Distance to the site's neighbours and change in volume per atom of selected point defects in crystals that contain tellurium

The distance to the site's neighbours and change in volume per atom of 15 point defects in crystals that contain tellurium were determined by r2SCAN+rVV10 calculations in VASP 6.6.1 and are presented below.

| crystal | crystal structure | defect | mean distance to neighbours (Å) | change in volume (%) |
|---|---|---|---|---|
| Ni11Ge2Te4 | P4mm | 25% S | 2.19 | −4.35 |
| Ge2Sb2Te5 | P-3m1 | B-doped, cell of 36 atoms | 2.20 | −0.16 |
| MoTeS | P-6m2 | Se-doped, cell of 24 atoms | 2.57 | 0.89 |
| HfPtTe2S2 | Pm | Se-doped, cell of 24 atoms | 2.60 | 0.74 |
| Mo2Te2SeS | P3m1 | Fe-doped, cell of 24 atoms | 2.65 | −0.38 |
| Ti4Te3Se3S2 | P3m1 | 6.25% Sb | 2.74 | 1.32 |
| GeSb2Te3S | R3m | Ga-doped, cell of 28 atoms | 2.77 | −0.85 |
| Sc2Ge2Te5 | P-3m1 | S-doped, cell of 36 atoms | 2.80 | −1.48 |
| GeSb2Te4 | R3m | B-doped, cell of 28 atoms | 2.87 | −0.94 |
| GeSnTeSe | Pmn2_1 | 12.5% Bi, −3% biaxial strain in the (010) plane | 2.93 | −0.65 |
| ScGe2SbTe5 | P3m1 | 20% Cl | 2.97 | −0.51 |
| TiTe2 | CdI2 type | 25% Bi, −1.6% biaxial strain in the (0001) plane | 2.97 | 0.63 |
| Ge2Sb4Te7Se | Pm | Br-doped, cell of 28 atoms | 3.05 | 0.31 |
| Sb2Te3 | Immm | 16.7% Bi | 3.18 | 1.71 |
| Sn2Sb2Te4S | P-3m1 | Pb-doped, cell of 36 atoms | 3.19 | −0.45 |

The change in volume per atom ranges from −4.35 % for Ni11Ge2Te4 with 25% S to 1.71 % for Sb2Te3 with 16.7% Bi. A comparison of the change in volume per atom with the distance to the site's neighbours yields no discernible pattern across this set. Averaged over the 8 crystals that contain germanium, the change in volume per atom is −1.08 %. The other crystals average 0.64 %.